Computed elastic constant C44 and Debye temperature in crystals that contain antimony

The table below lists the elastic constant C44 and Debye temperature of 14 crystals that contain antimony. I calculated all values with PET-MAD-S 1.6 in UPET.

```json
[
  {"crystal": "Ba2VSbN4 (P4mm)", "C44 (GPa)": 33.5, "elastic Debye temperature (K)": 361},
  {"crystal": "InAuSb2 (R3m)", "C44 (GPa)": 7.7, "elastic Debye temperature (K)": 110},
  {"crystal": "InBSbAs (P3m1)", "C44 (GPa)": 29.9, "elastic Debye temperature (K)": 302},
  {"crystal": "B8Sb3As2P3 (P3m1)", "C44 (GPa)": 89.6, "elastic Debye temperature (K)": 629},
  {"crystal": "In5Sb3P2 (R3m)", "C44 (GPa)": 19.9, "elastic Debye temperature (K)": 216},
  {"crystal": "MgZn3Sb2S (P4/mmm)", "C44 (GPa)": 21.8, "elastic Debye temperature (K)": 238},
  {"crystal": "LiSbTe2 (R-3m)", "C44 (GPa)": 20.1, "elastic Debye temperature (K)": 204},
  {"crystal": "GaInSbAs (R3m)", "C44 (GPa)": 24.9, "elastic Debye temperature (K)": 243},
  {"crystal": "AlGa2SbAs2 (I-4m2)", "C44 (GPa)": 49.2, "elastic Debye temperature (K)": 314},
  {"crystal": "In4Sb2AsP (P3m1)", "C44 (GPa)": 20.3, "elastic Debye temperature (K)": 222},
  {"crystal": "Zn6Sb3As (R-3m)", "C44 (GPa)": 15.4, "elastic Debye temperature (K)": 190},
  {"crystal": "Ga3In2BSb6 (P3m1)", "C44 (GPa)": 24.1, "elastic Debye temperature (K)": 234},
  {"crystal": "Ga5In3Sb8 (P3m1)", "C44 (GPa)": 21.0, "elastic Debye temperature (K)": 227},
  {"crystal": "AlGa2SbP2 (P3m1)", "C44 (GPa)": 36.2, "elastic Debye temperature (K)": 356}
]
```

As a rule, where the elastic constant C44 is higher, the Debye temperature is higher too. Compare AlGa2SbAs2 with Ba2VSbN4: with elastic constant C44 values of 49.2 GPa and 33.5 GPa, the elastic constant C44 of AlGa2SbAs2 is higher. Its Debye temperature, however, is lower, at 314 K against 361 K. Of all entries, B8Sb3As2P3 has the highest Debye temperature, at 629 K, and InAuSb2 the lowest, at 110 K.